A table of maximum zone-centre phonon frequency without LO shift, mean nearest-neighbour distance and density of states near the Fermi level for crystals with the zinc-blende structure

For this exercise we take 10 crystals with the zinc-blende structure and tabulate their maximum zone-centre phonon frequency without LO shift, mean nearest-neighbour distance and density of states near the Fermi level, values that were calculated with PBEsol using SIESTA.

```
crystal  max. phonon at Γ, no LO shift (cm⁻¹)  mean nearest-neighbour distance (Å)  DOS within 0.2 eV of the Fermi level (states/eV per atom)
GaBi                                      185                               2.7608                                                        0.1
CuTe                                      205                               2.5372                                                        0.8
TaGe                                      241                               2.5018                                                        0.8
CuS                                       292                               2.2333                                                        0.8
ZnN                                       435                               1.9613                                                        0.8
MnN                                       502                               1.8258                                                        0.6
NiN                                       560                               1.8511                                                        0.9
WC                                        630                               2.0225                                                        0.5
CoN                                       641                               1.8195                                                        0.7
TaC                                       654                               2.0752                                                        0.4
```

Broadly speaking, the crystals with a higher maximum zone-centre phonon frequency without LO shift are those with a smaller mean nearest-neighbour distance, though the link is a tendency rather than a rule. One exception is TaC compared with MnN. Its maximum zone-centre phonon frequency without LO shift of 654 cm⁻¹ exceeds the 502 cm⁻¹ of MnN, while its mean nearest-neighbour distance of 2.0752 Å is larger than the 1.8258 Å of MnN. If we split the table, the 4 crystals that contain nitrogen come to a mean maximum zone-centre phonon frequency without LO shift of 534 cm⁻¹, and the remaining ones to 368 cm⁻¹.